The table lists the calculated volume per atom and maximum atomic spin moment of 6 crystals of space group Pm, obtained with PBE in VASP.

```
crystal     volume per atom (Å³)  max. spin moment of an atom (μB)
Ti3Cr9Si4                  12.34                               0.0
Ca4In5Ni19                 14.91                               0.3
CoIr                       12.93                               1.7
SrFe2Bi2                   24.95                               2.7
Lu2V3Cu9P7                 13.64                               1.2
Ni12AsP2                   11.45                               0.0
```

Among these crystals the volume per atom is largest for SrFe2Bi2 (24.95 Å³) and smallest for Ni12AsP2 (11.45 Å³). A larger maximum atomic spin moment tends to go with a larger volume per atom. CoIr departs from this: its maximum atomic spin moment is larger than that of Ca4In5Ni19 (1.7 μB against 0.3 μB), yet its volume per atom is smaller (12.93 Å³ against 14.91 Å³). As a rule, PBE slightly overestimates volumes and thus slightly underestimates densities.